What follows are the calculated maximum atomic spin moment and gap between filled and empty levels of 6 point defects in crystals that contain magnesium. The method was vdW-DF2, and the program was SIESTA. The atomic positions and cells come from an earlier relaxation with r2SCAN.

| crystal | crystal structure | defect | max. spin moment of an atom (μB) | gap between filled and empty levels (eV) |
|---|---|---|---|---|
| MgCdSn2O6 | R3 | V-doped, cell of 40 atoms | 0.899 | 0.1 |
| MgCdS2 | P3m1 | P-doped, cell of 36 atoms | 0.591 | 0.4 |
| CaMgF4 | P4/mmm | Ag-doped, cell of 24 atoms | 0.563 | 0.0 |
| Mg5ZnO6 | C2/m | N-doped, cell of 24 atoms | 0.536 | 0.0 |
| MgScGaO4 | Imma | Ga vacancy, cell of 27 atoms | 0.491 | 0.0 |
| MgSiAs2 | I-42d | Ge-doped, cell of 32 atoms | 0.465 | 0.2 |

In this table, the gap between filled and empty levels and the maximum atomic spin moment show no clear relation. Among the crystals, 3 contain oxygen. Their mean gap between filled and empty levels is 0.0 eV, compared with 0.2 eV for the others.